### How crystals of space group R-3m compare: elastic constant C44 and bulk modulus

UPET was used to compute the elastic constant C44 and bulk modulus of 9 crystals of space group R-3m with PET-MAD-S 1.6. The table collects the results.

| crystal | C44 (GPa) | bulk modulus (GPa) |
|---|---|---|
| ZnSiN2 | 50 | 249 |
| Zr4VC5 | 170 | 217 |
| SiC | 98 | 189 |
| Y2In5N7 | 83 | 171 |
| TaMoSi2 | 118 | 160 |
| SiSn | 28 | 57 |
| Mg4Al3In | 31 | 51 |
| CaAs2C | 2 | 33 |
| Cs2Rb2PCl | 7 | 11 |

Sort the crystals by bulk modulus, and the elastic constant C44 mostly climbs along with it. Not every crystal fits. ZnSiN2 has a higher bulk modulus than TaMoSi2, 249 GPa against 160 GPa. Yet its elastic constant C44 is lower, 50 GPa against 118 GPa. The bulk modulus ranges from 11 GPa for Cs2Rb2PCl up to 249 GPa for ZnSiN2.